**Maximum atomic spin moment and density of states near the Fermi level of iridium-doped crystals that contain cobalt, calculated values**

Using PBEsol in VASP, we calculated the maximum atomic spin moment and density of states near the Fermi level of 6 iridium-doped crystals that contain cobalt, which the table below summarizes.

```
crystal  crystal structure                      defect  max. spin moment of an atom (μB)  DOS within 0.4 eV of the Fermi level (states/eV per atom)
TiAlCo2            Heusler  Ir-doped, cell of 32 atoms                               0.6                                                       0.57
NbAlCo2            Heusler  Ir-doped, cell of 32 atoms                               1.1                                                       0.59
ZrCo2          cubic Laves  Ir-doped, cell of 24 atoms                               0.0                                                       1.23
MnCoGe2             P6/mmm  Ir-doped, cell of 36 atoms                               1.9                                                       0.65
Co                     fcc  Ir-doped, cell of 27 atoms                               1.7                                                       1.19
CoNi               WC type  Ir-doped, cell of 36 atoms                               1.7                                                       1.15
```

Values of the maximum atomic spin moment lie between 0.0 μB, for Ir-doped ZrCo2, and 1.9 μB, for Ir-doped MnCoGe2. The density of states near the Fermi level and the maximum atomic spin moment show no clear relation in this set.